### Results for point defects in crystals that contain tin, maximum atomic spin moment and gap between filled and empty levels

With RPBE in SIESTA 5.4.2, the maximum atomic spin moment and gap between filled and empty levels were calculated for 9 point defects in crystals that contain tin. The results are listed in the table. A separate method, PBEsol, was used earlier to relax the structures.

| crystal | crystal structure | defect | max. spin moment of an atom (μB) | gap between filled and empty levels (eV) |
|---|---|---|---|---|
| TiSiGeSnO8 | Imm2 | N-doped, cell of 36 atoms | 0.84 | 1.19 |
| Sn3N4 | P6_3/m | C-doped, cell of 28 atoms | 0.79 | 0.33 |
| ZrHf2Sn3N8 | P1 | Sn vacancy (site 3 of 3), cell of 27 atoms | 0.75 | 0.19 |
| SnO2 | rutile | Sn vacancy, cell of 23 atoms | 0.65 | 0.00 |
| GeSnO4 | P-42_1m | Sn vacancy, cell of 23 atoms | 0.57 | 0.00 |
| Zn2Sn3O8 | P6_3mc | Zn vacancy (4-fold site), cell of 25 atoms | 0.45 | 0.07 |
| GeSnS4 | I-4 | Sb-doped, cell of 30 atoms | 0.19 | 0.29 |
| MgZnSn2O6 | R3 | Bi-doped, cell of 40 atoms | 0.15 | 0.00 |
| Si4GeSnN8 | P1 | Al-doped, cell of 28 atoms | 0.15 | 0.00 |

On the whole, the gap between filled and empty levels is larger in crystals whose maximum atomic spin moment is larger. The trend is not without exceptions. The Sn vacancy in SnO2 is an exception. Its maximum atomic spin moment is larger than that of Sb-doped GeSnS4 (0.65 μB against 0.19 μB). Yet its gap between filled and empty levels, 0.00 eV, is smaller than that of Sb-doped GeSnS4, 0.29 eV.